**Table of effective electron mass and band gap for crystals that contain selenium**

The table below gives the effective electron mass and band gap of 13 crystals that contain selenium, calculated with r2SCAN in the unnamed code.

| crystal | structure | electron mass (mₑ) | band gap (eV) |
|---|---|---|---|
| Si3GeSeN4O | P1 | 0.710 | 4.195 |
| MgZnTeSe | Cc | 0.165 | 2.372 |
| Zn3CdSeS3 | R3m | 0.169 | 2.003 |
| Zr4Se7S | C2 | 0.943 | 1.911 |
| ZnCd5SeS5 | P31m | 0.152 | 1.575 |
| Zn3CdTe2SeS | Cm | 0.129 | 1.209 |
| Cd5TeSe2S2 | I-4m2 | 0.107 | 0.931 |
| Cd5TeSe3S | Imm2 | 0.099 | 0.912 |
| MgZnSe2 | R-3m | 0.236 | 0.871 |
| Zn5TeSeS3 | R3m | 0.164 | 0.751 |
| Zn3Cd2Te3Se2 | R3m | 0.112 | 0.655 |
| AlGa2Ag3Se6 | C2 | 0.106 | 0.635 |
| ZnInAsSe | R3m | 0.062 | 0.615 |

On the whole, effective electron mass and band gap move in the same direction here. Crystals with a larger effective electron mass mostly show a larger band gap. MgZnSe2 and ZnCd5SeS5 run against this: MgZnSe2 has the larger effective electron mass (0.236 mₑ against 0.152 mₑ), yet its band gap is smaller (0.871 eV against 1.575 eV). Averaged over the 8 crystals that contain zinc, the effective electron mass is 0.149 mₑ, compared with 0.393 mₑ for the remaining ones. MgZnTeSe and Zn5TeSeS3 have nearly the same effective electron mass, 0.165 mₑ and 0.164 mₑ, but clearly different band gaps: 2.372 eV and 0.751 eV.